Listed below are 12 crystals that contain silver with their density of states near the Fermi level and Fermi velocity. These are calculated values, obtained with revPBE in FLEUR. Before these calculations, the structures were relaxed with PBEsol. The column for mean atomic mass requires no calculation, since it follows from the formula.

```
crystal,structure,DOS within 0.2 eV of the Fermi level (states/eV per atom),mean Fermi velocity (×10⁵ m/s),mean atomic mass (u)
AgRh2Ru,P3m1,1.341,3.0,103.69
TiAl2Ag,P4/mmm,0.484,4.6,52.43
In2NiAg,Heusler,0.274,10.1,99.05
ZrAg,P4/nmm,0.556,5.0,99.55
AlAg,Cmmm,0.266,10.2,67.43
AlAg,P4/nmm,0.381,8.8,67.43
AgIr,Cmmm,1.026,3.9,150.05
CuAgPt,P3m1,0.360,8.5,122.17
Co2AgPd,P2/m,1.116,2.9,83.04
MgAg3,Cu3Au type,0.282,12.7,86.98
InAgSi,I4mm,0.407,10.4,83.59
InAg,P4/mmm,0.330,12.0,111.34
```

The Fermi velocity is highest for MgAg3 and lowest for Co2AgPd, at 12.7 ×10⁵ m/s and 2.9 ×10⁵ m/s. The density of states near the Fermi level and the Fermi velocity tend to move in opposite directions: crystals with a higher density of states near the Fermi level mostly show a lower Fermi velocity. This does not hold for MgAg3 and AlAg (Cmmm). The density of states near the Fermi level of MgAg3 is higher, at 0.282 states/eV per atom against 0.266 states/eV per atom, but its Fermi velocity is higher, at 12.7 ×10⁵ m/s against 10.2 ×10⁵ m/s. The tendency does not hold for InAgSi and In2NiAg either. Of these two, InAgSi has the higher density of states near the Fermi level (0.407 states/eV per atom versus 0.274 states/eV per atom), and yet its Fermi velocity of 10.4 ×10⁵ m/s is higher than that of In2NiAg, which is 10.1 ×10⁵ m/s. Taking separately the 3 crystals that contain indium, I find a mean Fermi velocity of 10.8 ×10⁵ m/s, compared with 6.6 ×10⁵ m/s for the other crystals.